Results for crystals that contain oxygen: transverse speed of sound, shear modulus and longitudinal speed of sound

For 20 crystals that contain oxygen we calculated transverse speed of sound, shear modulus and longitudinal speed of sound with SevenNet-0, using SevenNet, and collected the results in the table.

| crystal | structure | transverse speed of sound (km/s) | shear modulus (GPa) | longitudinal speed of sound (km/s) |
|---|---|---|---|---|
| KBa4Sb3O | I4/mcm | 1.39 | 9 | 2.6 |
| Ge3Se5O | P1 | 1.65 | 12 | 3.1 |
| Bi4TeSeO4 | Cmmm | 1.79 | 29 | 3.4 |
| CaHgC2O6 | R-3 | 1.73 | 14 | 4.5 |
| LaLuTa2O8 | C2 | 2.58 | 57 | 5.0 |
| SrCaTa2O6 | Amm2 | 2.60 | 52 | 5.1 |
| Na6Li2HfO6 | P1 | 3.00 | 34 | 5.3 |
| SrCaCo2O4 | I4/mmm | 2.82 | 39 | 5.4 |
| ZnGe2O5 | P-1 | 3.03 | 50 | 5.5 |
| MgHfO3 | Cmce | 3.08 | 64 | 5.5 |
| Sr2TiBiO6 | P4/mmm | 3.39 | 69 | 6.0 |
| Sr4Hf3O10 | I4/mmm | 3.41 | 81 | 6.0 |
| Y2AlInO6 | R3 | 3.34 | 62 | 6.2 |
| TaRuO4 | Pmmm | 2.75 | 63 | 6.2 |
| Ba2CaNb4PbO12 | I4/mmm | 3.03 | 59 | 6.2 |
| Zr2CO | R-3m | 3.44 | 81 | 6.7 |
| Ti2ZnNiO6 | R3 | 3.25 | 53 | 6.7 |
| SrCa4O5 | C2/m | 4.18 | 64 | 7.0 |
| YAlO3 | R-3 | 3.75 | 66 | 7.3 |
| MgZnAl4O8 | F-43m | 4.73 | 89 | 8.7 |

The transverse speed of sound and the shear modulus tend to rise together: a higher transverse speed of sound usually comes with a higher shear modulus. Na6Li2HfO6 and LaLuTa2O8 go against this. The transverse speed of sound is 3.00 km/s for Na6Li2HfO6 and 2.58 km/s for LaLuTa2O8, while the shear modulus is 34 GPa for Na6Li2HfO6 and 57 GPa for LaLuTa2O8, so Na6Li2HfO6 has the lower shear modulus despite its higher transverse speed of sound. The 3 crystals that contain aluminium have a mean shear modulus of 72 GPa. The others average 49 GPa. The shear modulus ranges from 9 GPa for KBa4Sb3O up to 89 GPa for MgZnAl4O8.